For 8 oxygen-doped crystals that contain sulfur, change in volume per atom and gap between filled and empty levels were computed with VASP 6.6.1 at the PBEsol level and are collected below.

| crystal | crystal structure | defect | change in volume (%) | gap between filled and empty levels (eV) |
|---|---|---|---|---|
| MnS | R-3m | O-doped, cell of 28 atoms | -2.76 | 0.42 |
| AgGaS2 | I-42d | O-doped, cell of 32 atoms | -2.66 | 0.81 |
| SrS | rock salt | O-doped, cell of 32 atoms | -2.25 | 2.28 |
| ZrSiS | P4/nmm | O-doped, cell of 24 atoms | -2.09 | 0.00 |
| ScZrAgS4 | Imma | O-doped, cell of 28 atoms | -1.40 | 0.45 |
| AlAgS2 | I-42d | O-doped, cell of 32 atoms | -0.98 | 1.77 |
| Pb2TeS | R-3m | O-doped, cell of 28 atoms | -0.88 | 0.45 |
| CuCSN | P6_3mc | O-doped, cell of 32 atoms | -0.30 | 0.00 |

No clear relation between change in volume per atom and gap between filled and empty levels is apparent in this table.